### Computed formation energy, minimum optical phonon frequency and lattice parameter a for a set of crystals of space group Pm-3n

We calculate the formation energy, minimum optical phonon frequency and lattice parameter a of 10 crystals of space group Pm-3n with MACE-MPA-0, using MACE, and collect the results in the table below. The column with the mean atomic mass follows from the formula and does not depend on the calculations.

```
crystal  formation energy (eV/atom)  min. optical phonon at Γ (cm⁻¹)   a (Å)  mean atomic mass (u)
V3Co                          -0.18                               73  4.6249                    53
Re3Si                          0.26                              -72  4.8385                   147
Cr3Ga                         -0.04                              144  4.6133                    56
Cr3Ge                         -0.11                              148  4.5876                    57
Cr3Si                         -0.33                              181  4.5001                    46
Mn3Si                         -0.31                              102  4.4642                    48
TiMo3                          0.03                               71  5.0247                    84
TaMo3                          0.07                               68  5.0974                   117
NiMo3                          0.02                               89  4.8955                    87
NbMo3                          0.16                               68  5.1419                    95
```

You can see a tendency for the formation energy to be lower where the minimum optical phonon frequency is higher. The tendency breaks for Cr3Ga and V3Co. With 144 cm⁻¹ against 73 cm⁻¹, the minimum optical phonon frequency of Cr3Ga is higher, yet its formation energy (-0.04 eV/atom) is higher than that of V3Co (-0.18 eV/atom). Another exception appears for Cr3Ge and Mn3Si. The minimum optical phonon frequency of Cr3Ge is higher than that of Mn3Si, at 148 cm⁻¹ versus 102 cm⁻¹, but Cr3Ge has a higher formation energy: -0.11 eV/atom compared with -0.31 eV/atom. Read each negative entry in the table as an imaginary frequency. If you find one, the structure is not stable in the form we computed.